### Calculated density of states near the Fermi level and outward shift of the neighbours for point defects in crystals that contain platinum

For 10 point defects in crystals that contain platinum I calculated the density of states near the Fermi level and outward shift of the neighbours with PBEsol, using the unnamed code, and collected the results in the table below.

```
crystal      crystal structure                                                defect  DOS within 0.4 eV of the Fermi level (states/eV per atom)  mean outward shift of neighbours (Å)
PdPt3Si4                    Pm     Pd-on-Si antisite (site 3 of 4), cell of 32 atoms                                                        0.2                                 0.063
NiPt3Si4                    Pm            Pt vacancy (site 3 of 3), cell of 31 atoms                                                        0.3                                -0.096
NiPtSi2                 Pmc2_1                   Si-on-Ni antisite, cell of 32 atoms                                                        0.3                                 0.053
Cu4Pt                     Immm                          Pt vacancy, cell of 34 atoms                                                        0.4                                -0.054
LaPt3Si                   P4mm                          La vacancy, cell of 29 atoms                                                        0.4                                -0.030
Zr2PtIr3Si4              P-4m2                   Ir-on-Zr antisite, cell of 40 atoms                                                        0.4                                -0.022
FeNiPt2                 P4/mmm                   Pt-on-Fe antisite, cell of 32 atoms                                                        1.0                                 0.043
PtRu3                     Imm2  Ru vacancy (next to 3 Pt and 9 Ru), cell of 35 atoms                                                        1.1                                -0.013
Pt                         fcc                          Pt vacancy, cell of 26 atoms                                                        1.4                                -0.060
PtRh                      R-3m                   Rh-on-Pt antisite, cell of 32 atoms                                                        1.5                                -0.018
```

If you sort by outward shift of the neighbours, the Pd-on-Si antisite in PdPt3Si4 comes out on top with 0.063 Å and the Pt vacancy in NiPt3Si4 at the bottom with -0.096 Å. In this table I can't see any clear relation between outward shift of the neighbours and density of states near the Fermi level.